Using PBEsol in GPAW 26.7.0, we obtained the minimum direct gaps of 15 crystals of space group Pm. The table shows them. The column for mean atomic mass is derived from the formula rather than calculated.

| crystal | minimum direct gap (eV) | mean atomic mass (u) |
|---|---|---|
| AlB3N4 | 3.542 | 14 |
| NaCuH2O2 | 1.267 | 20 |
| Al5GaN6 | 3.131 | 24 |
| Na2TeH2O | 1.479 | 32 |
| Al5GaP6 | 1.488 | 33 |
| Al5GaAs6 | 1.371 | 55 |
| MgZn3Se4 | 1.452 | 67 |
| AlGa3SbAs2P | 0.480 | 67 |
| Be3CdTe2Se2 | 1.592 | 69 |
| Zn3HgSeS3 | 0.630 | 71 |
| Mg3CdTe2Se2 | 1.150 | 75 |
| MgCd5Se3S3 | 0.909 | 77 |
| Zn3HgSe4 | 0.451 | 89 |
| Cd6Te3Se2S | 0.370 | 104 |
| Pb6Te2Se3S | 0.259 | 147 |

Minimum direct gap and mean atomic mass mostly run in opposite directions. A larger minimum direct gap usually comes with a lower mean atomic mass. Be3CdTe2Se2 and NaCuH2O2 go against this trend. The minimum direct gap of Be3CdTe2Se2 is larger (1.592 eV against 1.267 eV). Yet its mean atomic mass is higher: 69 u against 20 u. Consider Al5GaN6 3.131 eV, Al5GaP6 1.488 eV, Al5GaAs6 1.371 eV. Here one element is replaced by the next one down its group. Each step lowers the minimum direct gap. The minimum direct gap is largest for AlB3N4, at 3.542 eV, and smallest for Pb6Te2Se3S, at 0.259 eV.